Below are calculated minimum direct gap and shortest interatomic distance for 13 crystals of two elements. The values come from r2SCAN calculations run in the unnamed code.

| crystal | structure | minimum direct gap (eV) | shortest distance (Å) |
|---|---|---|---|
| CaF2 | fluorite | 8.29 | 2.35 |
| Li2O | antifluorite | 6.20 | 1.98 |
| HfO2 | Pca2_1 | 5.17 | 2.03 |
| LiH | rock salt | 3.63 | 2.00 |
| Ca3P2 | P-3m1 | 2.56 | 2.80 |
| CrF6 | R-3 | 2.21 | 1.73 |
| AlSb | zinc blende | 2.03 | 2.67 |
| Mg3Sb2 | P-3m1 | 1.78 | 2.82 |
| FeS2 | Pnnm | 1.66 | 2.22 |
| CdTe | zinc blende | 1.16 | 2.84 |
| CuCl | zinc blende | 0.97 | 2.32 |
| Ca2Si | Fm-3m | 0.79 | 3.10 |
| SnTe | rock salt | 0.13 | 3.18 |

Of all entries, the shortest interatomic distance is largest for SnTe, at 3.18 Å, and smallest for CrF6, at 1.73 Å. Shortest interatomic distance and minimum direct gap mostly move in opposite directions in this set. CaF2 has a larger shortest interatomic distance than CrF6, 2.35 Å against 1.73 Å, but a larger minimum direct gap, 8.29 eV against 2.21 eV. This runs against the trend. CaF2 and CuCl have nearly the same shortest interatomic distance (2.35 Å and 2.32 Å) but clearly different minimum direct gaps (8.29 eV and 0.97 eV).